## Mean nearest-neighbour distance and surface energy for a set of films that contain titanium

Here you find 12 films that contain titanium. For each of them, the mean nearest-neighbour distance and surface energy were calculated with SevenNet-l3i5 in SevenNet 0.13.0, and the table shows the results.

```
crystal,crystal structure,film,mean nearest-neighbour distance (Å),surface energy (J/m²)
TiTaAl4(010),Amm2,5.9 Å,2.7612,1.8
TiTaSi4(110),F222,4.1 Å,2.6418,1.6
TiNbSi2(010),Immm,9.1 Å,2.6261,1.2
TiPtGe(110),half-Heusler,6.4 Å,2.5488,1.4
TiAlNiRu(110),P4mm,6.4 Å,2.5289,1.7
Ti2Co(101),I4/mmm,11.3 Å,2.5135,2.1
TiSi(001),Pnma,7.4 Å,2.4633,2.3
TiN(001),rock salt,6.3 Å,2.0736,1.6
Ti3CN2(100),C2/m,9.0 Å,2.0276,2.8
TiC(110),zinc blende,8.4 Å,1.9980,1.8
ZrTiO4(001),P2/c,10.2 Å,1.9453,0.9
TiO2(001),C2/m,12.5 Å,1.8673,0.4
```

Of all crystals in the table, Ti3CN2(100) has the highest surface energy (2.8 J/m²), and TiO2(001) has the lowest surface energy (0.4 J/m²). The mean nearest-neighbour distance and the surface energy vary here without any evident relation to each other. Ti3CN2(100) (mean nearest-neighbour distance 2.0276 Å, surface energy 2.8 J/m²) and TiC(110) (mean nearest-neighbour distance 1.9980 Å, surface energy 1.8 J/m²) show that two crystals with nearly equal mean nearest-neighbour distance can differ clearly in surface energy.